Band gap, mean nearest-neighbour distance and formation energy for crystals of space group Pmmm that contain nitrogen

The table lists 6 crystals of space group Pmmm that contain nitrogen with their band gap, mean nearest-neighbour distance and formation energy, calculated with PBE in VASP.

```
crystal	band gap (eV)	mean nearest-neighbour distance (Å)	formation energy (eV/atom)
Hf3Ti5N8	0.00	2.156	-1.72
YScAlN3	0.55	2.195	-1.40
Sc4GaInN6	1.00	2.233	-1.17
YScGaN3	0.89	2.248	-1.09
YScInN3	1.02	2.329	-1.06
Nb3CN2	0.00	2.200	-0.88
```

In the series YScAlN3 0.55 eV, YScGaN3 0.89 eV, YScInN3 1.02 eV, one element is replaced by the next one down its group, and the band gap rises at each step. A tendency is seen for the mean nearest-neighbour distance to be larger in crystals whose band gap is larger. An exception is YScAlN3: its band gap is larger than that of Nb3CN2 (0.55 eV against 0.00 eV), yet its mean nearest-neighbour distance is smaller (2.195 Å against 2.200 Å). Mean band gap: 0.82 eV for the 3 crystals that contain yttrium, 0.33 eV for all others.